**Calculated volumes per atom of crystals of three elements**

The table lists the volumes per atom of 16 crystals of three elements, calculated with PET-MAD-S 1.6 in UPET 0.3.1. The formula alone fixes the mean atomic mass, so it is not a result of the calculations.

```
crystal   structure  volume per atom (Å³)  mean atomic mass (u)
ZnCu2O4      I4_1/a                  9.67                  36.6
AlGa2N3          R3                 11.05                  34.7
AlGa5N6        P3m1                 11.21                  38.3
ZrSiO4         C2/m                 12.17                  30.6
GaIn3N4          Cm                 14.45                  58.8
HfNiSi2        Pmma                 14.70                  73.3
MgSnO2       P4/nmm                 14.89                  43.8
MoPbO4       I4_1/a                 14.91                  61.2
IrRuGe2      Pmn2_1                 14.91                 109.6
Li2InAg       F-43m                 17.54                  59.1
Cd3SeS2        C2/m                 21.10                  80.1
Si3Ge4Pb       P3m1                 23.86                  72.7
Li3WBr6       Fm-3m                 27.67                  68.4
KZnSb         P-6m2                 31.26                  75.4
NbTl3Se4      I-43m                 31.65                 127.7
Hg4Te3Se      P-43m                 34.10                 158.0
```

The volume per atom is largest for Hg4Te3Se and smallest for ZnCu2O4, at 34.10 Å³ and 9.67 Å³. In most cases, the crystals with the higher mean atomic mass also have the larger volume per atom. IrRuGe2 and Li3WBr6 run against this: IrRuGe2 has the higher mean atomic mass (109.6 u against 68.4 u), yet its volume per atom is smaller (14.91 Å³ against 27.67 Å³).